# Crystals that contain silicon: calculated elastic constant C11, density, bulk modulus and Debye temperature

Using MACE-MPA-0 in MACE, we computed the elastic constant C11, density, bulk modulus and Debye temperature of 18 crystals that contain silicon. The table summarizes what came out.

| crystal | structure | C11 (GPa) | density (g/cm³) | bulk modulus (GPa) | elastic Debye temperature (K) |
|---|---|---|---|---|---|
| PdPt3Si4 | I4mm | 265.0 | 11.638 | 183 | 334 |
| HfRhSi | P-62m | 293.0 | 10.777 | 191 | 375 |
| Pd6SiGe2 | P-6 | 201.5 | 9.854 | 147 | 279 |
| VPtSi | half-Heusler | 220.0 | 9.395 | 189 | 280 |
| NiPd2PtSi4 | P4mm | 202.7 | 8.790 | 168 | 370 |
| ThCo2Si2 | I4/mmm | 253.9 | 8.638 | 150 | 406 |
| Si2Bi2O7 | Fd-3m | 340.0 | 7.920 | 217 | 493 |
| MnCo2Si | Heusler | 269.1 | 7.574 | 194 | 554 |
| TaCr3Si4 | R3 | 279.6 | 6.912 | 185 | 494 |
| AlPd2Si2 | P-3m1 | 150.7 | 6.286 | 124 | 223 |
| CoNiPtSi6 | I4mm | 216.0 | 6.249 | 160 | 338 |
| TiNiSi | P-62m | 241.6 | 5.652 | 165 | 522 |
| CoNi2RuSi8 | R-3m | 214.4 | 5.063 | 168 | 391 |
| NbSiC2 | P-4m2 | 219.1 | 4.943 | 143 | 408 |
| MnFeSi4 | I422 | 260.6 | 4.921 | 139 | 534 |
| MgSiO3 | R3c | 447.0 | 3.854 | 216 | 948 |
| Li2ZrSiO5 | P4/nmm | 230.8 | 3.496 | 122 | 623 |
| Mg4SiGeO8 | P3m1 | 153.4 | 3.478 | 107 | 602 |

The bulk modulus spans a range from 107 GPa for Mg4SiGeO8 up to 217 GPa for Si2Bi2O7. Sorting by elastic constant C11 and by bulk modulus gives broadly similar orders, since crystals with a higher elastic constant C11 tend to have a higher bulk modulus.

A counterexample: MnFeSi4 (elastic constant C11 260.6 GPa, bulk modulus 139 GPa) and NiPd2PtSi4 (elastic constant C11 202.7 GPa, bulk modulus 168 GPa). The elastic constant C11 of MnFeSi4 is higher, yet its bulk modulus is lower. VPtSi and NbSiC2 have nearly the same elastic constant C11 (220.0 GPa and 219.1 GPa), but clearly different bulk modulus: 189 GPa against 143 GPa.